**Crystals of space group P6/mmm that contain bismuth compared by formation energy, density and lattice parameter a**

The table below lists the formation energy, density and lattice parameter a of 6 crystals of space group P6/mmm that contain bismuth, all calculated with r2SCAN in the unnamed code.

<table>
<tr><th>crystal</th><th>formation energy (eV/atom)</th><th>density (g/cm³)</th><th>a (Å)</th></tr>
<tr><td>Pb2Bi</td><td>0.130</td><td>11.0</td><td>5.63</td></tr>
<tr><td>Zn2Bi</td><td>0.218</td><td>8.8</td><td>4.33</td></tr>
<tr><td>In2Bi</td><td>0.111</td><td>8.4</td><td>5.56</td></tr>
<tr><td>Mg2Bi</td><td>0.112</td><td>5.5</td><td>5.08</td></tr>
<tr><td>KBi4IO6</td><td>−1.217</td><td>5.9</td><td>6.05</td></tr>
<tr><td>Cd2Bi</td><td>0.164</td><td>9.1</td><td>4.96</td></tr>
</table>

- As a rule, the formation energy falls as the lattice parameter a rises in this table.
- Not every pair fits. With a lattice parameter a of 5.63 Å, Pb2Bi is ahead of In2Bi at 5.56 Å, but its formation energy of 0.130 eV/atom is higher than the 0.111 eV/atom of In2Bi.
- Looking at lattice parameter a alone, KBi4IO6 leads with 6.05 Å, and Zn2Bi trails with 4.33 Å.